**A table of effective hole masses for crystals that contain phosphorus**

Consider the 15 crystals that contain phosphorus in the table below, whose effective hole masses have been obtained from r2SCAN+D3(BJ) calculations run in GPAW. The calculations were done on structures relaxed beforehand with a separate method, PBE. Unlike the other columns, the mean atomic mass needs no calculation of this kind, since it follows from the formula.

| crystal | structure | hole mass (mₑ) | mean atomic mass (u) |
|---|---|---|---|
| GaP3O9 | Cc | 3.72 | 23.59 |
| Na3PS4 | P-42_1c | 1.05 | 28.52 |
| AlP | wurtzite | 0.46 | 28.98 |
| Si3P4 | P6_3 | 0.51 | 29.74 |
| Na6SbPS8 | P-4 | 1.19 | 34.20 |
| GaBP2 | R3m | 0.26 | 35.62 |
| Al3AsP2 | Pmn2_1 | 0.41 | 36.30 |
| GaAlP2 | P3m1 | 0.33 | 39.66 |
| Al2AsP | P3m1 | 0.37 | 39.96 |
| Al3As2P | P3m1 | 0.29 | 43.63 |
| GaP | wurtzite | 0.27 | 50.35 |
| Ga2AsP | P3m1 | 0.19 | 61.34 |
| Ga3As2P | P3m1 | 0.14 | 65.00 |
| Ga6As5P | Cm | 0.12 | 68.66 |
| InP | wurtzite | 0.18 | 72.90 |

The effective hole mass is largest for GaP3O9, at 3.72 mₑ, and smallest for Ga6As5P, at 0.12 mₑ. Broadly speaking, the crystals with a larger effective hole mass are those with a lower mean atomic mass, though the link is a tendency rather than a rule. One exception is Al2AsP compared with GaBP2. Its effective hole mass of 0.37 mₑ exceeds the 0.26 mₑ of GaBP2, while its mean atomic mass of 39.96 u is higher than the 35.62 u of GaBP2. The series AlP 0.46 mₑ, GaP 0.27 mₑ, InP 0.18 mₑ replaces a single element by the next one down its group, and each step lowers the effective hole mass.